Unnamed-code calculations with r2SCAN+D3(BJ) gave the formation energy, density and mean nearest-neighbour distance of the 20 crystals of three elements in the table. The mean atomic mass follows directly from each formula and is not an output of the calculations.

```
crystal	formation energy (eV/atom)	density (g/cm³)	mean atomic mass (u)	mean nearest-neighbour distance (Å)
NbW3Se8 (Pmm2)	-0.702	8.5	106	2.5354
W2TeS3 (Pmn2_1)	-0.744	8.2	99	2.4543
PtSnTe4 (P3m1)	-0.282	8.0	137	2.8232
LaGaO3 (Imma)	-3.022	7.3	51	2.0535
Zr2NbC3 (P-3m1)	-0.975	7.0	52	2.2922
Sc3In2N5 (I4/mmm)	-1.343	6.1	43	2.2360
ScGa3O6 (R-3)	-2.526	5.8	35	1.9395
Y2Zr2O7 (Fd-3m)	-3.827	5.5	43	2.1291
TiWS4 (Imma)	-1.100	5.5	60	2.4083
As3PSe6 (Pm)	-0.070	5.1	73	2.4211
Cd3SeS2 (Imm2)	-0.809	5.1	80	2.5488
Nb3SnS8 (P-3m1)	-1.018	4.3	54	2.4841
NbSn3S8 (P-3m1)	-0.697	4.3	59	2.5225
NbSnS4 (P2/m)	-0.858	4.3	57	2.4945
LiAsBr4 (C2/m)	-1.051	4.2	67	2.6543
Ti2AlO5 (Cmcm)	-3.266	3.9	25	1.8833
LiAsO2 (P3m1)	-1.429	3.7	28	1.9119
InB5N6 (P3m1)	-0.637	3.3	21	1.6153
SiGeS4 (Pbcm)	-0.626	2.5	38	2.1794
B2PN (Amm2)	-0.269	2.2	17	1.5775
```

Of all entries, PtSnTe4 reaches the largest mean nearest-neighbour distance, 2.8232 Å, while B2PN has the smallest mean nearest-neighbour distance, 1.5775 Å. Crystals with a larger mean nearest-neighbour distance tend to have a higher mean atomic mass.

Not every pair fits. Although the mean nearest-neighbour distance of Nb3SnS8 is larger than that of TiWS4 (2.4841 Å, 2.4083 Å), its mean atomic mass, 54 u, is lower than the 60 u of TiWS4. With almost equal mean nearest-neighbour distances, 2.5354 Å for NbW3Se8 and 2.4945 Å for NbSnS4, the two crystals still differ clearly in mean atomic mass: 106 u against 57 u.